### Calculated change in volume per atom and distance to the site's neighbours of point defects in crystals that contain iron

This section reports change in volume per atom and distance to the site's neighbours of 8 point defects in crystals that contain iron, computed with PET-OMat-S in UPET 0.3.1.

| crystal | crystal structure | defect | change in volume (%) | mean distance to neighbours (Å) |
|---|---|---|---|---|
| YFe3 | R-3m | 3.7% Co | 0.0 | 2.5245 |
| Mn3Fe4 | R-3m | 6.25% Co | 0.1 | 2.4425 |
| FeCo2Si | Heusler | Zn-doped, cell of 32 atoms | 0.1 | 2.4736 |
| FeB | Cmcm | 8.33% Cr | 0.7 | 2.1571 |
| NaFe4Sb12 | Im-3 | Mn-doped, cell of 34 atoms | 1.0 | 2.6488 |
| FeNi | P4/mmm | 12.5% Pt, +0.75% biaxial strain in the (001) plane | 2.2 | 2.5694 |
| Fe | bcc | 6.25% Ta | 3.6 | 2.5323 |
| Fe3N | P6_322 | S-doped, cell of 24 atoms | 4.5 | 2.1616 |

S-doped Fe3N has the largest change in volume per atom in this set (4.5 %). The smallest value is that of YFe3 with 3.7% Co (0.0 %). Within this set, the change in volume per atom does not follow the distance to the site's neighbours in any evident way. FeB with 8.33% Cr and S-doped Fe3N have nearly the same distance to the site's neighbours (2.1571 Å and 2.1616 Å) but clearly different changes in volume per atom (0.7 % and 4.5 %).